**Overview of formation energy and lattice parameter a for crystals of space group P3m1 that contain sulfur**

For 9 crystals of space group P3m1 that contain sulfur, the table lists formation energy and lattice parameter a. These are calculated values, obtained with PBE in SIESTA 5.4.2.

```
crystal       formation energy (eV/atom)  a (Å)
Mg2Cd2SeS3                         -1.03   4.19
ZnHg2Te2S                          -0.24   4.47
Zn2TeS                             -0.56   4.10
Mg2Hg2SeS3                         -0.82   4.22
Mg2Zn2SeS3                         -1.06   4.03
Mg2Hg4SeS5                         -0.78   4.23
LaLuSO2                            -2.78   3.97
Zn5Cd3S8                           -0.82   3.95
ZnCdHg4Te4S2                       -0.28   4.52
```

If you compare two crystals, the one with the larger lattice parameter a usually has the higher formation energy as well. Mg2Hg2SeS3 goes against this: its lattice parameter a is larger than that of Zn2TeS (4.22 Å against 4.10 Å), yet its formation energy is lower (-0.82 eV/atom against -0.56 eV/atom).